Computed density of states near the Fermi level, surface energy and net spin moment per atom for a set of films with (110) faces

This table lists 9 films with (110) faces together with their density of states near the Fermi level, surface energy and net spin moment per atom, each computed with PBEsol as implemented in SIESTA.

```json
[
  {"crystal": "MnPd(110)", "crystal structure": "CsCl type", "film": "17.4 Å", "DOS within 0.2 eV of the Fermi level (states/eV per atom)": 0.5, "surface energy (J/m²)": 1.73, "net moment per atom (μB)": 2.2},
  {"crystal": "BeCoNiGe(110)", "crystal structure": "F-43m", "film": "7.7 Å", "DOS within 0.2 eV of the Fermi level (states/eV per atom)": 0.5, "surface energy (J/m²)": 1.83, "net moment per atom (μB)": 0.0},
  {"crystal": "ZrCo2Sn(110)", "crystal structure": "Heusler", "film": "4.4 Å", "DOS within 0.2 eV of the Fermi level (states/eV per atom)": 0.8, "surface energy (J/m²)": 1.85, "net moment per atom (μB)": 0.0},
  {"crystal": "HfCoSi(110)", "crystal structure": "half-Heusler", "film": "10.1 Å", "DOS within 0.2 eV of the Fermi level (states/eV per atom)": 0.9, "surface energy (J/m²)": 2.05, "net moment per atom (μB)": 0.0},
  {"crystal": "FeCo2Ge(110)", "crystal structure": "Heusler", "film": "8.0 Å", "DOS within 0.2 eV of the Fermi level (states/eV per atom)": 0.6, "surface energy (J/m²)": 2.07, "net moment per atom (μB)": 1.3},
  {"crystal": "Mn2CoAu(110)", "crystal structure": "P4/mmm", "film": "8.4 Å", "DOS within 0.2 eV of the Fermi level (states/eV per atom)": 0.6, "surface energy (J/m²)": 2.10, "net moment per atom (μB)": 2.3},
  {"crystal": "FeRu2Sn(110)", "crystal structure": "Heusler", "film": "8.7 Å", "DOS within 0.2 eV of the Fermi level (states/eV per atom)": 1.0, "surface energy (J/m²)": 2.16, "net moment per atom (μB)": 0.9},
  {"crystal": "NiCu(110)", "crystal structure": "P4/nmm", "film": "7.0 Å", "DOS within 0.2 eV of the Fermi level (states/eV per atom)": 1.1, "surface energy (J/m²)": 2.55, "net moment per atom (μB)": 0.2},
  {"crystal": "CoNiPt(110)", "crystal structure": "I4mm", "film": "5.6 Å", "DOS within 0.2 eV of the Fermi level (states/eV per atom)": 1.4, "surface energy (J/m²)": 2.78, "net moment per atom (μB)": 1.0}
]
```

For the crystals listed, knowledge of the net spin moment per atom gives little indication of the density of states near the Fermi level.